**Comparison of maximum gap near the Fermi level and distance to the site's neighbours across boron-doped crystals**

Below are the maximum gap near the Fermi level and distance to the site's neighbours of 13 boron-doped crystals. Every value was computed with HSE06 using the unnamed plane-wave code.

| crystal | crystal structure | defect | max. gap near the Fermi level (eV) | mean distance to neighbours (Å) |
|---|---|---|---|---|
| Ge | P6_3/mmc | B-doped, cell of 48 atoms | 0.373 | 2.14 |
| InAs | zinc blende | B-doped, cell of 32 atoms | 0.421 | 2.17 |
| GaSb | zinc blende | B-doped, cell of 32 atoms | 0.794 | 2.35 |
| AlWO4 | C2/m | B-doped, cell of 36 atoms | 1.550 | 2.04 |
| GeS2 | Fdd2 | B-doped, cell of 36 atoms | 1.720 | 1.92 |
| GaP | zinc blende | B-doped, cell of 54 atoms | 2.257 | 2.08 |
| In2Si2O7 | C2/m | B-doped, cell of 44 atoms | 2.435 | 1.48 |
| In2Ge2O7 | C2/m | B-doped, cell of 33 atoms | 2.465 | 1.48 |
| Sc2Ge2O7 | C2/m | B-doped, cell of 33 atoms | 3.336 | 1.50 |
| ZnGa2O4 | spinel | B-doped, cell of 56 atoms | 4.123 | 1.57 |
| MgSiO3 | C2/c | B-doped, cell of 40 atoms | 4.289 | 1.49 |
| Y2Si2O7 | P2_1/m | B-doped, cell of 44 atoms | 4.411 | 1.47 |
| ZrSiO4 | I4_1/amd | B-doped, cell of 48 atoms | 4.997 | 1.47 |

Broadly speaking, crystals whose distance to the site's neighbours is larger mostly have a smaller maximum gap near the Fermi level. This does not hold for B-doped ZnGa2O4 and B-doped In2Si2O7. The distance to the site's neighbours of B-doped ZnGa2O4 is larger (1.57 Å against 1.48 Å), but its maximum gap near the Fermi level of 4.123 eV is larger than the 2.435 eV of B-doped In2Si2O7. The 8 crystals that contain oxygen have a mean maximum gap near the Fermi level of 3.451 eV, compared with 1.113 eV for the rest.